# Calculated distance to the site's neighbours, change in volume per atom and gap between filled and empty levels for point defects in crystals that contain molybdenum

This table collects calculated values for 11 point defects in crystals that contain molybdenum. The properties shown are distance to the site's neighbours, change in volume per atom and gap between filled and empty levels, and every value comes from PBE calculations in VASP.

```
crystal     crystal structure                      defect  mean distance to neighbours (Å)  change in volume (%)  gap between filled and empty levels (eV)
NaMo3Se3               P6_3/m  Sr-doped, cell of 28 atoms                             3.42                -0.470                                      0.00
NaMo3S3                P6_3/m  Ag-doped, cell of 28 atoms                             3.29                -2.168                                      0.00
MoSi2                  P6_222  Ta-doped, cell of 27 atoms                             2.65                 0.922                                      0.00
WMo2Si6                  C222                    4.17% Al                             2.65                 0.441                                      0.00
WMoPb2O8                  I-4  In-doped, cell of 24 atoms                             2.63                -1.770                                      0.18
Li2MoSiTe6                 Cm  Se-doped, cell of 30 atoms                             2.55                -1.008                                      0.24
Li2HfMoO6                  R3   W-doped, cell of 40 atoms                             1.94                 0.045                                      2.52
W3MoO12                    P4  Nb-doped, cell of 32 atoms                             1.94                 2.687                                      0.00
Ca2WMoO8                   C2                     12.5% N                             1.84                 2.723                                      0.59
CaMoO4                 I4_1/a                     6.25% N                             1.84                 0.674                                      0.48
SrMoO4                 I4_1/a   W-doped, cell of 24 atoms                             1.81                 0.162                                      3.76
```

In this table, a larger gap between filled and empty levels mostly comes with a smaller distance to the site's neighbours. We should read this as a tendency, since not every pair of crystals follows it. One exception is given by In-doped WMoPb2O8 and Nb-doped W3MoO12, with values of gap between filled and empty levels of 0.18 eV and 0.00 eV and values of distance to the site's neighbours of 2.63 Å and 1.94 Å. Here the crystal with the larger gap between filled and empty levels, In-doped WMoPb2O8, has the larger distance to the site's neighbours. Taking the mean gap between filled and empty levels over the 6 crystals that contain oxygen gives 1.25 eV. For the remaining crystals, the mean is 0.05 eV.